### Computed Debye temperature and Poisson's ratio for crystals of space group Cmmm

The table below gives the Debye temperature and Poisson's ratio of 9 crystals of space group Cmmm. All values were obtained from PET-OMat-S calculations carried out in UPET.

| crystal | elastic Debye temperature (K) | Poisson's ratio |
|---|---|---|
| AgMo | 277.04 | 0.372 |
| Al2In2SbAs2P | 228.39 | 0.360 |
| TaCo2Mo | 348.59 | 0.352 |
| TiTa2NbO8 | 504.78 | 0.314 |
| GdCoNi4 | 374.31 | 0.295 |
| MnFe3 | 464.86 | 0.285 |
| ZrHf3N4 | 487.14 | 0.272 |
| HfTi2N | 424.55 | 0.260 |
| MnFe14Co | 470.41 | 0.257 |

Values of the Debye temperature range from 228.39 K for Al2In2SbAs2P to 504.78 K for TiTa2NbO8. Broadly speaking, the Poisson's ratio and the Debye temperature move in opposite directions: where the former is higher, the latter is usually lower. The comparison of TiTa2NbO8 with HfTi2N runs counter to this trend. Although TiTa2NbO8 has the higher Poisson's ratio of the two (0.314 against 0.260), its Debye temperature is higher (504.78 K against 424.55 K).